# Calculated band gaps for crystals of space group P4/mmm

The table lists band gaps for 7 crystals of space group P4/mmm, calculated with PBE in GPAW. All structures had been relaxed with r2SCAN before these calculations. Mean atomic masses follow from the chemical formulas and are not results of the calculations.

| crystal | band gap (eV) | mean atomic mass (u) |
|---|---|---|
| SnPb3Se4 | 0.0 | 132 |
| Ge2SnTe3 | 0.0 | 108 |
| Ba2SO | 1.6 | 81 |
| SrCaSn2O6 | 1.6 | 46 |
| Sr2SO | 2.2 | 56 |
| Ca2SO | 2.3 | 32 |
| Mg2SO | 3.2 | 24 |

The series Mg2SO 3.2 eV, Ca2SO 2.3 eV, Sr2SO 2.2 eV, Ba2SO 1.6 eV varies one element down a group, and the band gap goes down with every step. In most cases, the mean atomic mass decreases as the band gap increases. Sr2SO departs from this. Its band gap is larger than that of SrCaSn2O6 (2.2 eV against 1.6 eV), yet its mean atomic mass is higher (56 u against 46 u). Of the crystals listed, 4 contain sulfur. Their mean band gap is 2.3 eV, compared with 0.5 eV for the others.